### Computed density and mean nearest-neighbour distance for crystals that contain selenium

For 20 crystals that contain selenium, the density and mean nearest-neighbour distance were calculated with MACE-MPA-0+D3(BJ). The calculations were performed with MACE, and the results are collected in the table. The mean atomic mass is not a calculated quantity. It follows directly from the chemical formula.

| crystal | structure | density (g/cm³) | mean atomic mass (u) | mean nearest-neighbour distance (Å) |
|---|---|---|---|---|
| Al2SeS | P6_3mc | 2.937 | 41 | 2.38 |
| SiSeS | Pban | 2.865 | 46 | 2.20 |
| Cu8SeO3 | F-43m | 5.877 | 53 | 1.88 |
| Zn2SeS | P-4m2 | 4.757 | 60 | 2.38 |
| TiSn2Se2S4 | Cm | 4.830 | 63 | 2.53 |
| Zn3Se2S | Cmc2_1 | 4.912 | 64 | 2.38 |
| MgCdSe2 | P-4m2 | 4.461 | 74 | 2.59 |
| Ga3InSe3S | P3m1 | 4.842 | 74 | 2.49 |
| SnSeS | P2_1/m | 5.337 | 77 | 2.63 |
| LaAlSe3 | R-3c | 5.769 | 81 | 2.61 |
| CaSn3Se3S | Pm-3m | 5.333 | 83 | 2.96 |
| Cd2SeS | R3m | 5.151 | 84 | 2.58 |
| Cd2SeS | Cm | 5.153 | 84 | 2.58 |
| In2SeS | P2_1/m | 5.687 | 85 | 2.61 |
| In4Se3S | R3m | 5.133 | 91 | 2.63 |
| MgCd2HgSe4 | Cm | 5.606 | 96 | 2.61 |
| GaInTeSe | P3m1 | 5.451 | 98 | 2.63 |
| WSeS | P-6m2 | 8.397 | 98 | 2.46 |
| Cd2TeSe | Cm | 5.618 | 108 | 2.71 |
| CdPbTeSe | P3m1 | 5.822 | 132 | 2.79 |

- With 2.96 Å, CaSn3Se3S has the largest mean nearest-neighbour distance of all crystals in the table, whereas the mean nearest-neighbour distance of Cu8SeO3 is smallest, at 1.88 Å.
- The mean atomic masses and mean nearest-neighbour distances in the table are broadly correlated: crystals with a higher mean atomic mass mostly show a larger mean nearest-neighbour distance.
- Counter to this tendency, the mean nearest-neighbour distance of WSeS (2.46 Å) is smaller than that of SnSeS (2.63 Å), even though the mean atomic mass of WSeS is higher (98 u vs 77 u).
- The tendency is also not followed by MgCd2HgSe4 and CaSn3Se3S. A higher mean atomic mass is computed for MgCd2HgSe4 (96 u) than for CaSn3Se3S (83 u), whereas the mean nearest-neighbour distance of MgCd2HgSe4, 2.61 Å, is smaller than that of CaSn3Se3S, 2.96 Å.